A table of crystals of space group Im-3m and their mean nearest-neighbour distance and density

Here are 7 crystals of space group Im-3m with their mean nearest-neighbour distance and density. None of these numbers were measured. They come from PET-OMat-S calculations run in UPET.

\begin{tabular}{lrr}
\hline
crystal & mean nearest-neighbour distance (Å) & density (g/cm³) \\
\hline
MoTe3O12 & 1.91 & 5.009 \\
MnAl4 & 2.43 & 3.060 \\
Al3FeCo4 & 2.47 & 6.695 \\
MnZn4 & 2.50 & 5.493 \\
TiAl3Co4 & 2.50 & 6.310 \\
Al4Ni3Ru & 2.53 & 6.423 \\
Pd3Sn7 & 2.86 & 8.194 \\
\hline
\end{tabular}

As a rule, the density goes up with the mean nearest-neighbour distance. It is a tendency, not a law. The tendency does not hold for MnZn4 and Al3FeCo4. With 2.50 Å against 2.47 Å, MnZn4 has the larger mean nearest-neighbour distance, but with 5.493 g/cm³ against 6.695 g/cm³, its density is lower. At the top for mean nearest-neighbour distance stands Pd3Sn7, with 2.86 Å. At the bottom stands MoTe3O12, with 1.91 Å.